Density, mean nearest-neighbour distance, maximum zone-centre phonon frequency without LO shift and minimum optical phonon frequency of crystals of space group P4/nmm that contain oxygen, calculated values

Calculated density, mean nearest-neighbour distance, maximum zone-centre phonon frequency without LO shift and minimum optical phonon frequency of 10 crystals of space group P4/nmm that contain oxygen are collected in the table. All values were obtained with PET-OMat-S in UPET 0.3.1.

```
crystal  density (g/cm³)  mean nearest-neighbour distance (Å)  max. phonon at Γ, no LO shift (cm⁻¹)  min. optical phonon at Γ (cm⁻¹)
PtSO              10.452                                 2.30                                 388.9                             −335
SrAgOF             5.983                                 2.49                                 360.8                             −143
WMoO6              5.447                                 1.84                                 987.1                             −116
SnSO               5.606                                 2.41                                 589.5                              −95
NbPO5              3.803                                 1.61                                1129.2                              −28
LaFeBiO            8.211                                 2.53                                 437.4                               35
CuBiSeO            8.604                                 2.43                                 410.0                               45
LaMnBiO            7.259                                 2.68                                 351.3                               54
HfWO4             10.915                                 2.19                                 658.8                               87
ZrSO               5.529                                 2.39                                 542.2                              153
```

The minimum optical phonon frequency is highest for ZrSO (153 cm⁻¹) and lowest for PtSO (−335 cm⁻¹). In this table, the mean nearest-neighbour distance and the minimum optical phonon frequency vary largely independently of each other. The mean nearest-neighbour distance of SnSO (2.41 Å) is close to that of ZrSO (2.39 Å), whereas their minimum optical phonon frequency differs clearly, −95 cm⁻¹ compared with 153 cm⁻¹. In the table, imaginary phonon frequencies are listed as negative values. Their presence shows that the structure is unstable in the given form.